### Results for antimony-doped crystals: change in volume per atom and substitution energy

For 7 antimony-doped crystals I computed the change in volume per atom and substitution energy with PET-OMat-S in UPET. The table gives the results.

```
crystal	crystal structure	defect	change in volume (%)	substitution energy (eV)
SiC	zinc blende	Sb-doped, cell of 32 atoms	2.63	3.4
Si7Ge	R-3m	Sb-doped, cell of 32 atoms	2.09	0.4
Rb2TiCl6	Fm-3m	Sb-doped, cell of 36 atoms	2.09	4.3
Sn2SeS3	Ima2	Sb-doped, cell of 24 atoms	1.37	1.5
ThNi2Ge2	I4/mmm	Sb-doped, +0.75% biaxial strain in the (001) plane, cell of 25 atoms	1.31	0.2
FeSn	P6/mmm	Sb-doped, cell of 36 atoms	0.17	0.1
Ta2O5	C2/c	Sb-doped, cell of 28 atoms	-0.27	5.5
```

At the top of the range in substitution energy is Sb-doped Ta2O5 with 5.5 eV, at the bottom Sb-doped FeSn with 0.1 eV. In this table I see no clear relation between the change in volume per atom and the substitution energy.

Defect energies here are for neutral defects, with atoms exchanged with the pure elements.